Using VASP with r2SCAN, we computed the volume per atom, reflectance at 589 nm, refractive index at 193 nm and extinction coefficient at 589 nm of 6 crystals of space group I4/mmm that contain selenium. The table gives the values.

```json
[
  {"crystal": "MgGe2SeS2", "volume per atom (Å³)": 19.9, "reflectance at 589 nm (%)": 50, "refractive index at 193 nm": 1.615, "extinction coefficient at 589 nm": 2.3},
  {"crystal": "MgSn2SeS2", "volume per atom (Å³)": 23.9, "reflectance at 589 nm (%)": 44, "refractive index at 193 nm": 1.691, "extinction coefficient at 589 nm": 1.4},
  {"crystal": "Ge3Te2Se", "volume per atom (Å³)": 25.2, "reflectance at 589 nm (%)": 75, "refractive index at 193 nm": 1.347, "extinction coefficient at 589 nm": 6.0},
  {"crystal": "Cd3Te2Se", "volume per atom (Å³)": 26.7, "reflectance at 589 nm (%)": 35, "refractive index at 193 nm": 1.102, "extinction coefficient at 589 nm": 0.6},
  {"crystal": "Sn3Te2Se", "volume per atom (Å³)": 30.7, "reflectance at 589 nm (%)": 69, "refractive index at 193 nm": 1.342, "extinction coefficient at 589 nm": 5.2},
  {"crystal": "Pb3Te2Se", "volume per atom (Å³)": 33.2, "reflectance at 589 nm (%)": 61, "refractive index at 193 nm": 1.302, "extinction coefficient at 589 nm": 3.3}
]
```

Of the crystals in the table, Pb3Te2Se had the largest volume per atom (33.2 Å³) and MgGe2SeS2 the smallest volume per atom (19.9 Å³). As a tendency, a larger volume per atom went with a lower refractive index at 193 nm in this table. The trend did not hold for MgSn2SeS2 and MgGe2SeS2: MgSn2SeS2 had the larger volume per atom (23.9 Å³, against 19.9 Å³ for MgGe2SeS2), but its refractive index at 193 nm, 1.691, was higher than that of MgGe2SeS2, 1.615. Along Ge3Te2Se 25.2 Å³, Sn3Te2Se 30.7 Å³, Pb3Te2Se 33.2 Å³, with one element stepping down its group, each step raised the volume per atom.